# Crystals of space group C2/m that contain bismuth: volume per atom and density of states near the Fermi level

For 9 crystals of space group C2/m that contain bismuth, the volume per atom and density of states near the Fermi level were calculated with PBE, using the unnamed plane-wave code. The results are gathered in the table below.

| crystal | volume per atom (Å³) | DOS within 0.2 eV of the Fermi level (states/eV per atom) |
|---|---|---|
| In2Ni3Bi2 | 20.16 | 0.5 |
| Bi3Sb4Cl3 | 33.51 | 0.4 |
| BaSrPd4Bi4 | 27.26 | 0.5 |
| Bi3Sb4Br3 | 35.06 | 0.5 |
| Bi3Sb4I3 | 37.90 | 0.6 |
| PdBi2 | 26.18 | 0.4 |
| Ba2PbBiO6 | 16.71 | 0.1 |
| PbBi | 35.00 | 0.6 |
| Ba2PbBiS6 | 28.68 | 0.5 |

If we compare the density of states near the Fermi level with the volume per atom, we see a general tendency for a higher density of states near the Fermi level to come with a larger volume per atom. In2Ni3Bi2 and Bi3Sb4Cl3 are one example that goes against this tendency. In2Ni3Bi2 has the higher density of states near the Fermi level (0.5 states/eV per atom against 0.4 states/eV per atom), but its volume per atom is smaller: 20.16 Å³ against 33.51 Å³. The volume per atom of Bi3Sb4I3, 37.90 Å³, is the largest in the table, while that of Ba2PbBiO6, 16.71 Å³, is the smallest. The series Bi3Sb4Cl3 33.51 Å³, Bi3Sb4Br3 35.06 Å³, Bi3Sb4I3 37.90 Å³ differs in a single element, taken further down the same group each time. Along it the volume per atom grows at every step.